Tin-doped crystals that contain oxygen, calculated substitution energy and maximum gap near the Fermi level

Calculations with PBE in GPAW 26.7.0 gave the substitution energy and maximum gap near the Fermi level shown here. The set covers 9 tin-doped crystals that contain oxygen.

```
crystal    crystal structure                      defect  substitution energy (eV)  max. gap near the Fermi level (eV)
TaNbB2O8               I-4m2  Sn-doped, cell of 48 atoms                       6.8                                2.95
In2O3                   Ia-3  Sn-doped, cell of 40 atoms                       0.0                                0.81
ScSbO4                  Cmmm  Sn-doped, cell of 24 atoms                       5.6                                1.05
TaNbO5                    Cm  Sn-doped, cell of 28 atoms                       5.9                                2.34
Tl3AsO4                 P6_3  Sn-doped, cell of 32 atoms                       1.8                                2.43
Rb2PbO3               Cmc2_1  Sn-doped, cell of 36 atoms                      -2.2                                1.39
MgZn3CdO5                R3m  Sn-doped, cell of 40 atoms                      -0.4                                0.25
LaNbO4                I4_1/a  Sn-doped, cell of 24 atoms                       6.7                                3.92
Zr3HfO8                 Amm2  Sn-doped, cell of 24 atoms                       5.8                                3.92
```

A higher substitution energy usually goes with a larger maximum gap near the Fermi level in this table. Not all pairs follow the trend. Sn-doped In2O3 has a higher substitution energy than Sn-doped Rb2PbO3 (0.0 eV vs. -2.2 eV). Its maximum gap near the Fermi level is smaller, though: 0.81 eV vs. 1.39 eV. Sn-doped TaNbO5 and Sn-doped Zr3HfO8 have nearly the same substitution energy, 5.9 eV and 5.8 eV. Their maximum gap near the Fermi level differs clearly: 2.34 eV against 3.92 eV. Defect energies here are for neutral defects. Atoms are exchanged with the pure elements.